Results for crystals with the rock-salt structure: density and volume per atom

Here are the density and volume per atom I got for 7 crystals with the rock-salt structure. All values were calculated in VASP 6.6.1 with TPSS.

```
crystal,density (g/cm³),volume per atom (Å³)
YSb,5.9,29.65
NdTe,6.8,32.99
GaTl,8.9,25.65
PbSe,8.0,29.74
PbTe,7.9,35.06
FeO,6.1,9.81
PbS,7.4,26.87
```

I could not see any clear link between the density and the volume per atom in these results. The density in g/cm³ equals 1.6605 times the mean atomic mass (in u) divided by the volume per atom (in Å³).

The density ranged from 5.9 g/cm³ for YSb up to 8.9 g/cm³ for GaTl. Down one group, the density did not move consistently in one direction, as the series PbS 7.4 g/cm³, PbSe 8.0 g/cm³, PbTe 7.9 g/cm³ showed.